Calculated values only: density, shear modulus, elastic constant C44 and band gap of 14 crystals of space group P-4m2, obtained with VASP at the r2SCAN level.

```
crystal     density (g/cm³)  shear modulus (GPa)  C44 (GPa)  band gap (eV)
AlInB2N4                5.0               144.26      148.4           2.22
CsKMgSe2                3.4                 8.61        6.6           2.03
Al2GaInP4               3.5                47.75       60.9           1.89
Al3CuAs2S2              3.6                39.92       50.2           1.64
Gd2O3                   7.4                46.76       27.9           1.64
AlInAs2                 4.8                36.06       46.6           1.20
Si3Ge                   3.1                65.48       78.5           0.56
CsYCdN2                 4.8                15.66        2.2           0.44
KYCdN2                  4.0                20.54        5.6           0.39
GaAgSe2                 5.6                18.36       21.8           0.33
In3AgP2Te2              5.4                20.95       24.7           0.30
In2BiP                  6.2                21.68       25.9           0.00
SiSn3                   5.1                31.51       38.9           0.00
TlCuTe2                 6.9                16.64       23.7           0.00
```

At 148.4 GPa, the elastic constant C44 of AlInB2N4 is the highest in the set, while CsYCdN2 sits at the bottom with 2.2 GPa. In general, elastic constant C44 and shear modulus go up together here, with a few departures.

AlInAs2 and Gd2O3 go against this: AlInAs2 has the higher elastic constant C44 (46.6 GPa against 27.9 GPa), yet its shear modulus is lower, 36.06 GPa against 46.76 GPa. TlCuTe2 is a further exception: its elastic constant C44 of 23.7 GPa is higher than the 5.6 GPa of KYCdN2, yet its shear modulus, 16.64 GPa, is lower than that of KYCdN2 (20.54 GPa). Averaged over the 4 crystals that contain aluminium, the elastic constant C44 is 76.5 GPa, against 25.6 GPa for the rest.